Table of effective hole mass, mean nearest-neighbour distance and formation energy for crystals that contain vanadium

The effective hole mass, mean nearest-neighbour distance and formation energy given below were computed for 7 crystals that contain vanadium at the PBEsol level, with VASP used for all runs.

| crystal | structure | hole mass (mₑ) | mean nearest-neighbour distance (Å) | formation energy (eV/atom) |
|---|---|---|---|---|
| VPO5 | C2/m | 2.22 | 1.551 | -2.3157 |
| YV2BiO8 | I-4 | 1.47 | 1.836 | -2.5726 |
| Ca3V2O8 | C2/m | 2.19 | 1.839 | -2.9164 |
| VPb2AsO6 | Amm2 | 0.56 | 1.871 | -1.6466 |
| VZn3N3 | P6_3/mmc | 0.15 | 1.880 | -0.2578 |
| Ba3VMnO8 | R3m | 3.73 | 1.922 | -2.6640 |
| VInC2 | R3m | 0.80 | 1.942 | 0.6695 |

A higher formation energy mostly goes together with a smaller effective hole mass in this table. An exception is found for VPO5 and YV2BiO8: VPO5 has the higher formation energy of the two (-2.3157 eV/atom against -2.5726 eV/atom), yet its effective hole mass is larger (2.22 mₑ against 1.47 mₑ).